Table of change in volume per atom and substitution energy for tantalum-doped crystals that contain boron

The table lists the change in volume per atom and substitution energy of 7 tantalum-doped crystals that contain boron, calculated with PBEsol in VASP.

```
crystal   crystal structure                                                                defect  change in volume (%)  substitution energy (eV)
MnMoB2O6                R-3                                            Ta-doped, cell of 40 atoms                   1.2                      -3.1
Nb3B2                P4/mbm                                            Ta-doped, cell of 30 atoms                   0.0                       0.0
NbB2                 P6/mmm  Ta-doped, +1.2% biaxial strain in the (0001) plane, cell of 24 atoms                   0.0                       0.2
V3B2                 P4/mbm                                            Ta-doped, cell of 30 atoms                   1.8                       0.4
ScCo3B2              P6/mmm                                            Ta-doped, cell of 36 atoms                  -0.6                       0.7
HfB2                 P6/mmm                                            Ta-doped, cell of 24 atoms                  -1.1                       1.0
YB2C2                P4/mbm                                            Ta-doped, cell of 40 atoms                  -2.7                       3.4
```

The change in volume per atom is largest for Ta-doped V3B2, at 1.8 %, and smallest for Ta-doped YB2C2, at -2.7 %. Where the change in volume per atom is larger, the substitution energy is usually lower, although the relation is not strict. Ta-doped V3B2 and Ta-doped Nb3B2 run against this trend. The change in volume per atom of Ta-doped V3B2 is larger (1.8 % versus 0.0 %), while its substitution energy is higher (0.4 eV versus 0.0 eV).